The table lists the band gap, surface energy and ionisation energy of 8 films with (10-10) faces, which I calculated with HSE06 in the unnamed plane-wave code.

| crystal | crystal structure | film | band gap (eV) | surface energy (J/m²) | ionisation energy (eV) |
|---|---|---|---|---|---|
| Mg3N2(10-10) | P6_3/mmc | 12.0 Å | 1.260 | 1.387 | 3.9 |
| AlAgO2(10-10) | P6_3/mmc | 12.5 Å | 2.481 | 0.824 | 5.9 |
| AlCuO2(10-10) | P6_3/mmc | 9.9 Å | 2.855 | 0.959 | 5.5 |
| CsIBr2(10-10) | R-3m | 7.4 Å | 2.960 | 0.067 | 6.6 |
| In2S3(10-10) | R-3c | 5.7 Å | 2.968 | 0.249 | 7.2 |
| SrNiO3(10-10) | P6_3mc | 9.3 Å | 3.184 | 0.623 | 5.4 |
| K2Ge2Pb2O7(10-10) | P-3 | 15.0 Å | 3.802 | 0.601 | 5.6 |
| ZrGe2O6(10-10) | P-31m | 12.7 Å | 4.621 | 1.568 | 8.2 |

I find no clear link between the surface energy and the ionisation energy in this set. At the top of the range in surface energy is ZrGe2O6(10-10) with 1.568 J/m², at the bottom CsIBr2(10-10) with 0.067 J/m².